The table below lists the band gap, density and volume per atom of 10 crystals that contain fluorine, as calculated with PBE+D3 in SIESTA. The mean atomic mass is not a result of the calculations but follows directly from the chemical formula.

| crystal | structure | band gap (eV) | mean atomic mass (u) | density (g/cm³) | volume per atom (Å³) |
|---|---|---|---|---|---|
| NaLi3F4 | Pm-3m | 7.804 | 14.98 | 2.61 | 9.52 |
| NaMgF3 | Pnma | 6.646 | 20.86 | 2.93 | 11.84 |
| Mg3CdF8 | Pm-3m | 4.574 | 28.11 | 4.13 | 11.31 |
| Ca3CdF8 | Pm-3m | 4.999 | 32.05 | 3.87 | 13.77 |
| RbMgF3 | cubic perovskite | 6.855 | 33.35 | 3.93 | 14.10 |
| CdSnF6 | R-3 | 3.492 | 43.14 | 4.83 | 14.83 |
| Sr3CdF8 | Pm-3m | 4.858 | 43.94 | 4.62 | 15.79 |
| CaHgF4 | Cmmm | 2.912 | 52.78 | 5.19 | 16.88 |
| Ba3CdF8 | Pm-3m | 4.645 | 56.37 | 5.12 | 18.28 |
| CsF | rock salt | 5.395 | 75.95 | 4.60 | 27.43 |

Crystals with a larger volume per atom are generally found to have a higher mean atomic mass as well, although the trend is not followed in every case. Exceptions do occur. For NaMgF3, a volume per atom of 11.84 Å³ is found together with a mean atomic mass of 20.86 u, and for Mg3CdF8, a volume per atom of 11.31 Å³ together with a mean atomic mass of 28.11 u. Thus NaMgF3 has the larger volume per atom, but its mean atomic mass is lower. Of the crystals listed, CsF has the largest volume per atom (27.43 Å³), while NaLi3F4 has the smallest volume per atom (9.52 Å³).

The band gaps from PBE+D3 are, as a rule, smaller than measured band gaps.